## Point defects in crystals that contain aluminium: change in volume per atom, distance to the site's neighbours and maximum gap near the Fermi level

Here we collect 14 point defects in crystals that contain aluminium. For each one the table gives the change in volume per atom, distance to the site's neighbours and maximum gap near the Fermi level, calculated with PBE+D3(BJ) using CP2K.

| crystal | crystal structure | defect | change in volume (%) | mean distance to neighbours (Å) | max. gap near the Fermi level (eV) |
|---|---|---|---|---|---|
| Al2B3As5 | C2 | 16.7% Ge | 5.3 | 2.4582 | 0.766 |
| Al2GaSb2As | P3m1 | Te-doped, cell of 24 atoms | 1.0 | 2.7412 | 0.259 |
| Al2O3 | R-3c | Ga-doped, cell of 40 atoms | 1.0 | 1.9968 | 5.571 |
| Al3In2As5 | Imm2 | 10% Ge | 0.3 | 2.5452 | 0.317 |
| AlIn4As5 | I-4m2 | 25% Mg | -1.3 | 2.6359 | 0.281 |
| AlP | zinc blende | Si-doped, cell of 32 atoms | 0.8 | 2.4069 | 1.317 |
| AlInAsP | Pmm2 | 25% S, −1.5% biaxial strain in the (001) plane | 0.9 | 2.5355 | 0.467 |
| AlCuTe2 | I-42d | Hg-doped, cell of 32 atoms | 1.2 | 2.8058 | 0.959 |
| AlInP2 | R3m | 14.3% Sn | 2.4 | 2.6467 | 1.073 |
| Al2SbP | P-4m2 | Sn-doped, cell of 32 atoms | 0.1 | 2.6132 | 0.214 |
| Al3AsP2 | C222 | 25% Se | 1.5 | 2.5293 | 1.254 |
| AlBN2 | P3m1 | 25% C, −1% biaxial strain in the (0001) plane | 2.9 | 1.8114 | 1.836 |
| CaAlF5 | C2/c | Pb-doped, cell of 28 atoms | 5.7 | 2.2494 | 4.399 |
| GaAlAs2 | P-4m2 | Si-doped, +2% biaxial strain in the (001) plane, cell of 32 atoms | -0.2 | 2.4397 | 0.575 |

Among these crystals, Ga-doped Al2O3 has the largest maximum gap near the Fermi level (5.571 eV) and Sn-doped Al2SbP the smallest (0.214 eV). On the whole, a larger maximum gap near the Fermi level goes with a smaller distance to the site's neighbours in this table. Expect some exceptions. The tendency does not hold for Hg-doped AlCuTe2 and Al3In2As5 with 10% Ge. The maximum gap near the Fermi level of Hg-doped AlCuTe2 is 0.959 eV and that of Al3In2As5 with 10% Ge is 0.317 eV, but the distance to the site's neighbours of Hg-doped AlCuTe2 (2.8058 Å) is larger than that of Al3In2As5 with 10% Ge (2.5452 Å). Crystals that contain arsenic (7 of them) have a mean maximum gap near the Fermi level of 0.560 eV, whereas the other crystals average 2.196 eV.